The table below lists the density of states near the Fermi level and distance to the site's neighbours of 7 point defects in crystals that contain nitrogen, calculated with PBEsol in Quantum ESPRESSO 7.5.

| crystal | crystal structure | defect | DOS within 0.4 eV of the Fermi level (states/eV per atom) | mean distance to neighbours (Å) |
|---|---|---|---|---|
| HfAlN | Pmn2_1 | 25% C | 0.18 | 2.003 |
| Zr2CN | P-6m2 | P-doped, cell of 32 atoms | 0.29 | 2.551 |
| HfTiN2 | P-3m1 | 25% C | 0.32 | 2.228 |
| Zr2AlN | P6_3/mmc | 6.25% Hf | 0.37 | 2.210 |
| VN | NiAs type | 25% O | 0.53 | 2.093 |
| AlGa3PN3 | P3m1 | Hg-doped, cell of 32 atoms | 0.07 | 2.247 |
| B7P3N4 | R3m | 25% C | 0.10 | 1.674 |

In this set of crystals, the density of states near the Fermi level and the distance to the site's neighbours do not appear to be related in any clear way. The largest distance to the site's neighbours in the table belongs to P-doped Zr2CN (2.551 Å), and the smallest to B7P3N4 with 25% C (1.674 Å).